Each of the 9 crystals of space group I-42m in the table has its formation energy and volume per atom from a calculation with MACE-MPA-0, run in MACE.

| crystal | formation energy (eV/atom) | volume per atom (Å³) |
|---|---|---|
| LaScAl2O6 | -3.34 | 10.4 |
| ZrGe3O8 | -2.08 | 10.5 |
| HfTiGe2O8 | -2.44 | 10.6 |
| Zr3SnO8 | -3.04 | 11.8 |
| ZrTi2PbO6 | -2.66 | 11.9 |
| K3NbO8 | -1.55 | 16.3 |
| AlGaCu2S4 | -0.69 | 19.0 |
| ZnGa2S4 | -0.73 | 21.7 |
| In4Sn3Pb | 0.06 | 28.8 |

In general, the volume per atom is larger where the formation energy is higher, though not in every case. ZrGe3O8 and Zr3SnO8 go against the tendency. With -2.08 eV/atom against -3.04 eV/atom, the formation energy of ZrGe3O8 is higher, while its volume per atom, 10.5 Å³, is smaller than that of Zr3SnO8, 11.8 Å³.

Not all of these crystals are necessarily accessible. Calculations like these cannot decide that, and some structures exist only on paper.